### Table of band gap, mean nearest-neighbour distance and formation energy, crystals of space group Cmm2

For 10 crystals of space group Cmm2, the band gap, mean nearest-neighbour distance and formation energy were calculated in the unnamed code with PBE. The results are tabulated here. The mean atomic mass requires no calculation beyond the formula.

```
crystal	band gap (eV)	mean nearest-neighbour distance (Å)	formation energy (eV/atom)	mean atomic mass (u)
HfTi2VO8	0.00	1.9290	-2.90	38
SrZrAg2Te4	1.05	2.8405	-0.73	113
ZrFe3Mo3Si6	0.00	2.5124	-0.34	55
Y2Sc3In3N8	1.27	2.2798	-0.96	48
Al4CoCu2Ir	0.00	2.5301	-0.52	61
HfTi2MoO8	0.00	1.9869	-2.77	42
SrZrAg2S4	1.11	2.5826	-1.12	65
Y2ScAl2In3N8	0.23	2.2182	-0.65	46
CaZrAg2Te4	0.30	2.8836	-0.72	107
BaZrAg2Te4	1.29	2.8468	-0.75	119
```

For CaZrAg2Te4 the mean nearest-neighbour distance is 2.8836 Å, the largest mean nearest-neighbour distance listed. For HfTi2VO8 it is 1.9290 Å, the smallest mean nearest-neighbour distance listed. A larger mean nearest-neighbour distance mostly goes with a higher mean atomic mass in this table. One case against the trend: for CaZrAg2Te4 the mean nearest-neighbour distance is 2.8836 Å and the mean atomic mass is 107 u, for SrZrAg2Te4 the mean nearest-neighbour distance is 2.8405 Å and the mean atomic mass is 113 u. The larger mean nearest-neighbour distance here comes with the lower mean atomic mass. CaZrAg2Te4 2.8836 Å, SrZrAg2Te4 2.8405 Å, BaZrAg2Te4 2.8468 Å: one element replaced down the group, the mean nearest-neighbour distance not monotonic.